# Data on lattice parameter c, bulk modulus and volume per atom for crystals with the wurtzite structure

This table contains calculated lattice parameter c, bulk modulus and volume per atom for 12 crystals with the wurtzite structure. Method: PW91. Program: SIESTA.

```
crystal   c (Å)  bulk modulus (GPa)  volume per atom (Å³)
MgO      5.0491               65.34                  12.3
ZnO      5.2639              144.01                  12.2
BP       5.3446              157.90                  12.0
InN      5.8356              114.96                  16.5
AlP      6.4143               80.44                  21.2
GaP      6.4360               74.71                  21.2
ZnSe     6.5861               64.81                  23.4
InP      6.9297               60.58                  26.8
HgSe     7.0536               58.85                  29.7
SiSn     7.0761               55.73                  28.3
InAs     7.1866               48.50                  29.8
InSb     7.7241               37.09                  36.8
```

Where the volume per atom is larger, the lattice parameter c is mostly larger as well. Against the trend, MgO, although its volume per atom (12.3 Å³) is larger than that of BP (12.0 Å³), has a lattice parameter c of 5.0491 Å, which is smaller than the 5.3446 Å of BP.